Volume per atom and lattice parameter c of crystals of space group C2/c

I ran HSE06 calculations in VASP for 7 crystals of space group C2/c, and the table collects the resulting volume per atom and lattice parameter c.

| crystal | volume per atom (Å³) | c (Å) |
|---|---|---|
| CaPb2O5 | 15.523 | 7.71 |
| Ta2O5 | 12.020 | 5.54 |
| CaSn2O5 | 14.136 | 7.50 |
| CaSi2O5 | 10.067 | 6.58 |
| LiInSi2O6 | 11.342 | 5.40 |
| CaGe2O5 | 11.449 | 6.91 |
| SrCa2Te3 | 34.187 | 7.94 |

The volume per atom and the lattice parameter c broadly move together here. A larger volume per atom usually means a larger lattice parameter c, though not in every case. Ta2O5 goes against this. Its volume per atom is larger than that of CaSi2O5 (12.020 Å³ against 10.067 Å³), yet its lattice parameter c is smaller (5.54 Å against 6.58 Å).